Films with (10-10) faces and their mean nearest-neighbour distance and surface energy

We tabulate the mean nearest-neighbour distance and surface energy for 12 films with (10-10) faces. Every entry was calculated. The method is PET-MAD-S 1.6+D3(BJ), and the program is UPET.

```
crystal                crystal structure    film  mean nearest-neighbour distance (Å)  surface energy (J/m²)
InCuO2(10-10)                       R-3m   5.8 Å                                1.861                  1.664
AlInO3(10-10)                   P6_3/mmc  11.3 Å                                1.907                  1.386
Li2ZrF6(10-10)                     P-31m  12.9 Å                                1.953                  0.504
Al2Ga3SbAs3N3(10-10)                P31m  10.3 Å                                2.077                  0.076
ZnS(10-10)                        P6_3mc  11.1 Å                                2.239                  1.084
Ca2PbF6(10-10)                     P-3m1  13.7 Å                                2.304                  0.831
ZnBe3Cd2Te3Se3(10-10)               P31m   6.1 Å                                2.316                  0.485
AlP(10-10)                      wurtzite  13.4 Å                                2.323                  1.052
Ga3As2P(10-10)                    P6_3mc  10.2 Å                                2.371                  0.785
GaIn5P6(10-10)                      P31m   6.2 Å                                2.464                  0.864
CaLiP(10-10)                       P-62m  12.0 Å                                2.678                  1.300
CaAgP(10-10)                       P-62m  18.0 Å                                2.711                  1.354
```

The mean nearest-neighbour distance does not follow the surface energy in any clear way here. Consider the 3 crystals that contain gallium. On average their surface energy is 0.575 J/m². The other crystals average 1.073 J/m².